**Calculated density, formation energy and mean nearest-neighbour distance of crystals that contain boron**

Calculations with PET-OMAD-S in UPET give the density, formation energy and mean nearest-neighbour distance of 17 crystals that contain boron, collected in the table. The mean atomic mass is not a calculated result but follows from the chemical formula.

```
crystal	structure	mean atomic mass (u)	density (g/cm³)	formation energy (eV/atom)	mean nearest-neighbour distance (Å)
PtB	P6_3/mmc	103	15.6	0.1114	1.96
In4B2Sb2AsP3	Cm	74	5.9	0.0651	2.37
ScTaB2	Pmn2_1	62	8.7	-0.7104	2.12
NaAgB2Se4	I422	59	5.4	-0.2239	2.25
B3Sb2As	P3m1	58	5.9	0.2908	2.17
Ta2VB6	R-3m	53	10.2	-0.7300	1.95
LuAg2B6	Cmmm	51	8.2	0.1385	2.00
GaBSbP3	P3m1	49	4.3	0.0840	2.20
GaIn2BN4	P3m1	46	6.3	-0.0410	1.85
AgBS2	I-42d	46	4.8	-0.2957	2.08
Sc3In2BN6	P3m1	38	6.0	-0.7005	2.17
LaLuB12	Fm-3m	32	5.3	-0.2636	1.83
ScInB2N4	P3m1	30	4.8	-0.3839	1.70
Sc5BN6	P3m1	27	3.4	-1.4387	1.96
Al3B3P2N4	Cm	19	2.6	-0.5258	1.65
ScAlB2N4	P3m1	19	3.5	-0.9311	1.67
ZrB12	Fm-3m	17	3.7	-0.2337	1.76
```

- Crystals with a higher mean atomic mass tend to have a larger mean nearest-neighbour distance as well.
- The trend does not hold for PtB and GaBSbP3. Although the mean atomic mass of PtB is higher (103 u versus 49 u), its mean nearest-neighbour distance, 1.96 Å, is smaller than that of GaBSbP3, 2.20 Å.
- Likewise, Ta2VB6 combines a higher mean atomic mass than Sc3In2BN6 (53 u vs. 38 u) with a smaller mean nearest-neighbour distance (1.95 Å vs. 2.17 Å).
- The mean nearest-neighbour distance spans from 1.65 Å for Al3B3P2N4 to 2.37 Å for In4B2Sb2AsP3.